This section records the surface energy and mean nearest-neighbour distance calculated for 15 films with (100) faces that contain oxygen. All values came from SevenNet-l3i5 calculations carried out in SevenNet 0.13.0.

```
crystal,crystal structure,film,surface energy (J/m²),mean nearest-neighbour distance (Å)
La4Y2O9(100),C2/m,13.5 Å,1.2,2.291
Pb3O4(100),Pbam,13.6 Å,0.2,2.254
InBiO3(100),Pnma,6.1 Å,0.6,2.136
ZrO2(100),P4_2/nmc,5.4 Å,1.5,2.086
ZrHfO4(100),P2_1,5.1 Å,1.4,2.011
IrSnO4(100),Cmmm,10.0 Å,1.3,2.003
Zn2CdO3(100),Cmc2_1,10.1 Å,0.8,1.991
IrO2(100),rutile,9.1 Å,1.7,1.959
RhO2(100),rutile,8.9 Å,1.5,1.949
GaInO3(100),C2/m,12.7 Å,0.4,1.927
Ga2O3(100),C2/m,11.9 Å,0.4,1.886
GeO2(100),rutile,11.1 Å,0.8,1.878
SnSiO4(100),Pmn2_1,7.4 Å,1.3,1.834
HfSiO4(100),P4/nbm,5.0 Å,0.6,1.751
SiGeO4(100),Pmn2_1,4.2 Å,1.9,1.698
```

The values did not reveal any clear connection between the surface energy and the mean nearest-neighbour distance. The mean nearest-neighbour distance ranged from 1.698 Å for SiGeO4(100) to 2.291 Å for La4Y2O9(100).